We calculate the minimum direct gap and volume per atom of 6 crystals that contain beryllium with HISS, using the unnamed plane-wave code, and collect the results in the table below. The mean atomic mass does not come from the calculations. It follows from the formula. Whether each crystal can be made lies outside what these calculations show, and some exist only on paper.

```json
[
  {"crystal": "BeO (wurtzite)", "minimum direct gap (eV)": 11.000, "mean atomic mass (u)": 12.5, "volume per atom (Å³)": 6.76},
  {"crystal": "BeSe (NiAs type)", "minimum direct gap (eV)": 3.733, "mean atomic mass (u)": 44.0, "volume per atom (Å³)": 14.57},
  {"crystal": "Be4CdTe5 (I-4m2)", "minimum direct gap (eV)": 2.730, "mean atomic mass (u)": 78.6, "volume per atom (Å³)": 24.47},
  {"crystal": "MgBeSi2As4 (I-4)", "minimum direct gap (eV)": 2.059, "mean atomic mass (u)": 48.6, "volume per atom (Å³)": 20.88},
  {"crystal": "MgBeGe2As4 (I-4)", "minimum direct gap (eV)": 1.954, "mean atomic mass (u)": 59.8, "volume per atom (Å³)": 21.85},
  {"crystal": "MgBePb2As4 (I-4)", "minimum direct gap (eV)": 0.701, "mean atomic mass (u)": 93.4, "volume per atom (Å³)": 25.56}
]
```

Sorting by minimum direct gap, we find that the mean atomic mass mostly falls as the minimum direct gap rises. A case that does not fit is the comparison of Be4CdTe5 (minimum direct gap 2.730 eV, mean atomic mass 78.6 u) with MgBeSi2As4 (minimum direct gap 2.059 eV, mean atomic mass 48.6 u), where the larger minimum direct gap is accompanied by a higher mean atomic mass. Grouping the 3 crystals that contain magnesium gives a mean minimum direct gap of 1.571 eV. Outside this group the mean is 5.821 eV.